Films with (110) faces: calculated minimum direct gap, electron affinity and ionisation energy

The minimum direct gap, electron affinity and ionisation energy of 7 films with (110) faces are listed below. They were computed with GPAW 26.7.0, using PBEsol. All structures had first been relaxed with PBE.

| crystal | crystal structure | film | minimum direct gap (eV) | electron affinity (eV) | ionisation energy (eV) |
|---|---|---|---|---|---|
| MgSe(110) | rock salt | 7.8 Å | 1.186 | 4.091 | 5.3 |
| InP(110) | – | 8 Å, P at the surface | 1.164 | 4.087 | 5.3 |
| ZnBeO2(110) | I-42d | 6.1 Å | 2.864 | 3.736 | 6.3 |
| LiCdAs(110) | half-Heusler | 8.9 Å | 0.524 | 3.731 | 4.3 |
| Al2Ga2PN3(110) | Fmm2 | 11.9 Å | 1.028 | 3.641 | 4.5 |
| GaAs(110) | zinc blende | 4.1 Å | 1.849 | 3.619 | 5.2 |
| SiC(110) | zinc blende | 9.2 Å, H-capped | 1.911 | 3.161 | 5.1 |

Crystals with a larger minimum direct gap mostly have a higher ionisation energy as well. There are exceptions. SiC(110) does not fit the pattern when set beside InP(110). Its minimum direct gap is larger (1.911 eV against 1.164 eV). Its ionisation energy is lower (5.1 eV against 5.3 eV).